Mean nearest-neighbour distance and surface energy of films with (010) faces

The table lists the mean nearest-neighbour distance and surface energy of 14 films with (010) faces, calculated with PET-OMat-S in UPET 0.3.1.

| crystal | crystal structure | film | mean nearest-neighbour distance (Å) | surface energy (J/m²) |
|---|---|---|---|---|
| Si6GeC(010) | Cm | 9.3 Å | 2.1227 | 1.2 |
| GeSn(010) | Fmmm | 5.5 Å | 2.6953 | 0.4 |
| TiVCo2Si2(010) | P2_1/m | 3.6 Å | 2.2763 | 2.4 |
| ZnCdO2(010) | Pmn2_1 | 6.1 Å | 1.9603 | 1.9 |
| FeP2(010) | Pnnm | 8.4 Å | 2.2109 | 1.7 |
| Mg2SnO4(010) | Pbam | 9.8 Å | 1.9914 | 0.9 |
| Ga(010) | Cmce | 11.5 Å | 2.6238 | 0.7 |
| YTlGe(010) | Cmcm | 15.5 Å | 2.9880 | 0.9 |
| SrSnS2(010) | P2_1/c | 5.8 Å | 2.6950 | 0.2 |
| Al4AsP3(010) | Cm | 7.8 Å | 2.3598 | 0.8 |
| Al4GaAs5(010) | Cm | 4.0 Å | 2.4198 | 0.6 |
| NiPtSi2(010) | Pmc2_1 | 17.4 Å | 2.3338 | 1.8 |
| NiGe(010) | Pnma | 7.0 Å | 2.3452 | 1.4 |
| TaNbC2(010) | R-3m | 9.4 Å | 2.1736 | 2.8 |

The highest surface energy in the table is found for TaNbC2(010) (2.8 J/m²), the lowest for SrSnS2(010) (0.2 J/m²). The mean nearest-neighbour distance and the surface energy largely run in opposite directions: the higher the surface energy, the smaller the mean nearest-neighbour distance in most cases. One deviation is found for NiPtSi2(010) and Mg2SnO4(010). The surface energy is 1.8 J/m² for NiPtSi2(010) and 0.9 J/m² for Mg2SnO4(010), while the mean nearest-neighbour distance is 2.3338 Å and 1.9914 Å, so the mean nearest-neighbour distance of NiPtSi2(010) is larger despite its higher surface energy. A mean surface energy of 0.5 J/m² is obtained for the 3 crystals that contain tin, compared with 1.5 J/m² for the others.